For 13 crystals of 5 elements, the band gaps were obtained from PBE calculations in SIESTA 5.4.2 and are collected in the following table. All calculations were performed on geometries previously relaxed with PBEsol. No calculation is involved in the mean atomic mass, which is fixed by the formula of each compound.

```
crystal         structure  band gap (eV)  mean atomic mass (u)
SrCaHfMnO6           Pmmm          0.000                  45.7
Lu4AlGaIn4N10          Pm          1.347                  69.8
ZrHf2SnPb4O12        Amm2          2.283                  79.4
LaScAlBiO6         P4_2/m          2.250                  51.6
Na4ZnCdFe2As4       I-42m          0.000                  56.8
Ti4Ta2CrAlC4        P-6m2          0.000                  56.7
BaSrHfSnO6          F-43m          4.034                  61.8
Mn2FeCoNi10Pd2     I4/mmm          0.000                  64.0
Ni2PdPtSiGe3           Pm          0.000                  83.1
Al3In3Sb2As3P        P31m          0.577                  77.1
Hf3WMo2C3N3          P31m          0.000                  82.4
Ba2Sr2Zr3HfO12       P4mm          3.272                  54.7
CaZrTiPbO6             Pm          2.883                  48.2
```

When the crystals are grouped, the 6 that contain oxygen show a mean band gap of 2.454 eV, while the remainder show 0.275 eV. No consistent trend linking the band gap to the mean atomic mass can be identified from the values listed.

Measured band gaps are, as a rule, larger than those calculated with PBE.